Computed values of maximum zone-centre phonon frequency without LO shift and density, crystals of space group Pmm2

Listed below are the maximum zone-centre phonon frequency without LO shift and density of 12 crystals of space group Pmm2, as calculated with PET-OMat-S in UPET. The column with the mean atomic mass needs no calculation, since the formula alone determines it.

| crystal | max. phonon at Γ, no LO shift (cm⁻¹) | density (g/cm³) | mean atomic mass (u) |
|---|---|---|---|
| MgTi2PbO6 | 795.76 | 5.17 | 42.32 |
| ZrHfNb2O8 | 647.66 | 7.21 | 48.63 |
| SiGe | 458.47 | 3.81 | 50.36 |
| MnPdS2 | 361.90 | 4.85 | 56.37 |
| ZrTiSiGe | 355.07 | 5.75 | 59.95 |
| Na2Cd2TeC | 572.20 | 4.41 | 68.40 |
| Ni2Cu3AgSn2 | 205.88 | 9.24 | 81.66 |
| Mg3HgTe3S | 328.48 | 4.44 | 86.05 |
| Ta3Al3Ru2 | 332.12 | 10.83 | 103.24 |
| NiAg5Sn2 | 155.96 | 9.47 | 104.43 |
| NiIrRu2 | 243.94 | 14.09 | 113.26 |
| Zn3Ag3Pb2 | 161.26 | 9.27 | 116.77 |

On the whole, a higher maximum zone-centre phonon frequency without LO shift tends to come with a lower mean atomic mass. Na2Cd2TeC and MnPdS2 go against this tendency. With a maximum zone-centre phonon frequency without LO shift of 572.20 cm⁻¹, Na2Cd2TeC is above MnPdS2 (361.90 cm⁻¹), while the mean atomic mass of Na2Cd2TeC, 68.40 u, is higher than that of MnPdS2, 56.37 u.